Point defects in crystals that contain sulfur, distance to the site's neighbours, change in volume per atom and maximum gap near the Fermi level

Below are 8 point defects in crystals that contain sulfur with their distance to the site's neighbours, change in volume per atom and maximum gap near the Fermi level. All values were calculated in the unnamed code at the PBEsol level.

```
crystal    crystal structure                                                                 defect  mean distance to neighbours (Å)  change in volume (%)  max. gap near the Fermi level (eV)
InAg2BiS4             Pmn2_1                                             Si-doped, cell of 32 atoms                            2.139                −3.622                               0.898
PbS                rock salt                                                                3.7% Mg                            2.722                −1.136                               0.309
KLuS2                   C2/m  Cl-doped, −1.5% biaxial strain in the (10-10) plane, cell of 36 atoms                            2.820                −0.256                               2.074
Cd5HgS6                 P3m1                                              P-doped, cell of 36 atoms                            2.486                 0.004                               0.504
ZnCu2GeS4             Pmn2_1                                              P-doped, cell of 32 atoms                            2.247                 0.156                               0.456
Sr2MgB2S6               C2/m                                              P-doped, cell of 33 atoms                            1.827                 0.955                               0.546
Sn2S3                   Pnma                                                               12.5% Bi                            2.760                 1.902                               0.303
ZnS                   P6_3mc                                                               16.7% Hg                            2.495                 4.760                               0.937
```

Between the change in volume per atom and the maximum gap near the Fermi level there is no clear connection in this set. ZnS with 16.7% Hg has the largest change in volume per atom, at 4.760 %. Si-doped InAg2BiS4 has the smallest, at −3.622 %.